# Crystals that contain phosphorus and their band gap and lattice thermal conductivity at 300 K

Here you find calculated band gap and lattice thermal conductivity at 300 K for 14 crystals that contain phosphorus. The method is r2SCAN, and the program is the unnamed code. The mean atomic mass is not a calculated result. It follows from the formula.

```
crystal     structure  band gap (eV)  mean atomic mass (u)  lattice thermal conductivity at 300 K (W/(m K))
AlP          wurtzite          2.300                    29                                               97
AlP          P4_2/mnm          2.159                    29                                               53
Al3GaInP5         R3m          1.459                    42                                               36
CuPS             Pnma          0.000                    42                                               10
Al2GaInP4        P3m1          1.533                    45                                               39
Al6SbAs3P2       P3m1          0.818                    48                                               36
Ga6SbP5          P3m1          0.000                    58                                               32
CdGeP2          I-42d          1.247                    62                                               14
Al2In2SbP3       Amm2          1.000                    62                                               20
GaIn3P4         P-43m          1.220                    67                                               53
Ga2SbP          P-4m2          0.491                    73                                               28
Ga8Sb7P         F-43m          0.000                    90                                               21
In6SbAs3P2       P3m1          0.000                    91                                               13
In6SbAs4P        P3m1          0.000                    95                                               13
```

AlP (wurtzite) has the highest lattice thermal conductivity at 300 K in the table, with 97 W/(m K). CuPS has the lowest lattice thermal conductivity at 300 K, with 10 W/(m K). Compare the band gap and lattice thermal conductivity at 300 K columns. Mostly, where the band gap is larger, the lattice thermal conductivity at 300 K is higher too. The trend is not strict. For CdGeP2 the band gap is 1.247 eV, for Ga6SbP5 it is 0.000 eV. So CdGeP2 has the larger band gap. But the lattice thermal conductivity at 300 K of CdGeP2 (14 W/(m K)) is lower than that of Ga6SbP5 (32 W/(m K)).